## Crystals that contain nitrogen: mean nearest-neighbour distance and formation energy

This section reports the mean nearest-neighbour distance and formation energy of 13 crystals that contain nitrogen. The values were computed at the LDA level using SIESTA.

| crystal | structure | mean nearest-neighbour distance (Å) | formation energy (eV/atom) |
|---|---|---|---|
| HfNbN | P4/nmm | 2.1604 | -1.55 |
| GaAlN2 | P-4m2 | 1.8937 | -1.45 |
| Ti4AlN3 | P6_3/mmc | 2.1531 | -2.02 |
| Si3Sn3N8 | Pm | 1.8165 | -0.71 |
| Al4AsN3 | P3m1 | 1.9468 | -1.30 |
| GaBN2 | P3m1 | 1.6473 | -0.99 |
| ZrHf2W2N5 | Imm2 | 2.1669 | -1.67 |
| Hf2Ti2MoN5 | R3m | 2.1501 | -2.06 |
| HfTi2Mo3N6 | P3m1 | 2.1431 | -1.58 |
| YScAlN3 | P3m1 | 2.1934 | -2.08 |
| ScNbBr2N2 | Pmm2 | 2.2392 | -1.91 |
| ZnGeN2 | P-6m2 | 1.8606 | 0.28 |
| BePbN2 | P-6m2 | 1.9898 | 0.99 |

In general, the formation energy falls as the mean nearest-neighbour distance rises, though not in every case. The tendency does not hold for ZrHf2W2N5 and Hf2Ti2MoN5: ZrHf2W2N5 has the larger mean nearest-neighbour distance, 2.1669 Å against 2.1501 Å, but a higher formation energy, -1.67 eV/atom against -2.06 eV/atom. The 3 crystals that contain titanium have a mean formation energy of -1.89 eV/atom. For the others, the mean is -1.04 eV/atom. The formation energy ranges from -2.08 eV/atom for YScAlN3 to 0.99 eV/atom for BePbN2.